### Lattice parameter a and density of crystals of space group P4/nmm that contain antimony

Below are calculated values of the lattice parameter a and density for 10 crystals of space group P4/nmm that contain antimony. The method throughout was MACE-MPA-0, run in MACE. Mean atomic masses are worked out from the formulae alone and are not part of the computed results.

```json
[
  {"crystal": "MoSbN", "a (Å)": 3.48, "density (g/cm³)": 7.4, "mean atomic mass (u)": 77.2},
  {"crystal": "Mn2Sb", "a (Å)": 3.94, "density (g/cm³)": 7.7, "mean atomic mass (u)": 77.2},
  {"crystal": "LaBeSbO", "a (Å)": 4.13, "density (g/cm³)": 6.0, "mean atomic mass (u)": 71.4},
  {"crystal": "In2SbAs", "a (Å)": 4.18, "density (g/cm³)": 6.8, "mean atomic mass (u)": 106.6},
  {"crystal": "LaZnSbO", "a (Å)": 4.22, "density (g/cm³)": 6.6, "mean atomic mass (u)": 85.5},
  {"crystal": "YScSb", "a (Å)": 4.35, "density (g/cm³)": 5.5, "mean atomic mass (u)": 85.2},
  {"crystal": "LiZnSb", "a (Å)": 4.36, "density (g/cm³)": 5.1, "mean atomic mass (u)": 64.7},
  {"crystal": "LaAgSb2", "a (Å)": 4.46, "density (g/cm³)": 7.5, "mean atomic mass (u)": 122.6},
  {"crystal": "KMgSb", "a (Å)": 4.86, "density (g/cm³)": 3.1, "mean atomic mass (u)": 61.7},
  {"crystal": "KCdSb", "a (Å)": 4.91, "density (g/cm³)": 4.6, "mean atomic mass (u)": 91.1}
]
```

Of the crystals listed, KCdSb has the largest lattice parameter a, at 4.91 Å, whilst MoSbN has the smallest, at 3.48 Å. By and large, the density falls as the lattice parameter a rises. Crystals whose lattice parameter a is larger tend to have a density that is lower. It does not hold for LaAgSb2 against LaBeSbO: lattice parameter a 4.46 Å against 4.13 Å, but density 7.5 g/cm³ against 6.0 g/cm³, so the density of LaAgSb2 is higher.